Listed here are 10 point defects in crystals that contain indium with their change in volume per atom and distance to the site's neighbours. All values were calculated with PET-OMat-S in UPET.

| crystal | crystal structure | defect | change in volume (%) | mean distance to neighbours (Å) |
|---|---|---|---|---|
| Ga3InAs4 | R3m | Si-doped, cell of 32 atoms | 0.0 | 2.4642 |
| YSc3In3N7 | R3m | 4.76% O | 0.2 | 2.4138 |
| InAg3Au | R3m | 14.3% Hg, +1.5% biaxial strain in the (0001) plane | 0.5 | 3.0001 |
| InP | wurtzite | 5.56% Sb | 1.9 | 2.7852 |
| InSb | I-4m2 | 12.5% Hg, −1% biaxial strain in the (001) plane | -0.6 | 3.0579 |
| YSc4InN6 | C2/m | Zr-doped, cell of 36 atoms | 0.3 | 2.2639 |
| AlGaIn3P5 | R3m | 11.1% Pb | 1.1 | 2.6425 |
| RbIn6Ag4 | P-6m2 | 12.5% Hg | 1.7 | 3.0796 |
| Al3InO6 | Cm | 5.56% N | 1.0 | 2.0725 |
| InPbTe2 | R-3m | 12.5% Cl | 0.7 | 3.2489 |

The change in volume per atom and the distance to the site's neighbours show no clear relation in this table.